Band gap, minimum optical phonon frequency and bulk modulus of crystals that contain zinc

The table below lists the band gap, minimum optical phonon frequency and bulk modulus of 9 crystals that contain zinc, all calculated with PBE+D3(BJ) in VASP.

| crystal | structure | band gap (eV) | min. optical phonon at Γ (cm⁻¹) | bulk modulus (GPa) |
|---|---|---|---|---|
| ZnCdI2Br2 | Pmm2 | 1.94 | 26 | 15.13 |
| ZnSn5O6 | Pmm2 | 0.25 | 49 | 36.72 |
| Zn2PCl | P3m1 | 0.00 | 49 | 39.44 |
| ZnCdBr4 | C2/m | 2.84 | 52 | 21.43 |
| ZnCdNCl | P3m1 | 0.00 | 58 | 45.65 |
| ZnGeBr6 | R3 | 1.35 | 59 | 16.52 |
| MgZnBr4 | P2/m | 3.30 | 69 | 21.76 |
| ZnO | wurtzite | 0.75 | 92 | 136.61 |
| ZnGeN2 | R3m | 0.00 | 120 | 154.83 |

The bulk modulus and the band gap broadly move in opposite directions here, with a higher bulk modulus typically paired with a smaller band gap. The tendency does not hold for MgZnBr4 and ZnCdI2Br2. Although the bulk modulus of MgZnBr4 is higher (21.76 GPa against 15.13 GPa), its band gap is larger than that of ZnCdI2Br2 (3.30 eV against 1.94 eV). For the 4 crystals that contain bromine, the band gap averages 2.36 eV, whereas the other crystals come to 0.20 eV on average.